**Calculated density, basal-plane lattice thermal conductivity at 300 K and mean nearest-neighbour distance for crystals of space group R3m**

For 9 crystals of space group R3m I calculated the density, basal-plane lattice thermal conductivity at 300 K and mean nearest-neighbour distance with r2SCAN, using VASP 6.6.1. The results are in the table.

```
crystal	density (g/cm³)	basal-plane lattice thermal conductivity at 300 K (W/(m K))	mean nearest-neighbour distance (Å)
Si7Ge	2.7	89	2.36
Si7Sn	3.0	64	2.38
MgZnSeS	3.7	18	2.43
AlInAsP	4.2	41	2.46
AlGaB2N4	4.3	24	1.66
AlBSbAs	4.6	13	2.33
ZnCdSeS	5.0	11	2.41
YSc2In2N5	6.3	11	2.31
AlGaBi2	6.6	18	2.75
```

There was a general tendency for a higher basal-plane lattice thermal conductivity at 300 K to go with a lower density. This did not hold for AlGaBi2 compared with ZnCdSeS. With a higher basal-plane lattice thermal conductivity at 300 K of 18 W/(m K) against 11 W/(m K), AlGaBi2 still had a higher density, 6.6 g/cm³ against 5.0 g/cm³.

Whether all of these crystals can be made was not something the calculations could show, and a few exist only on paper.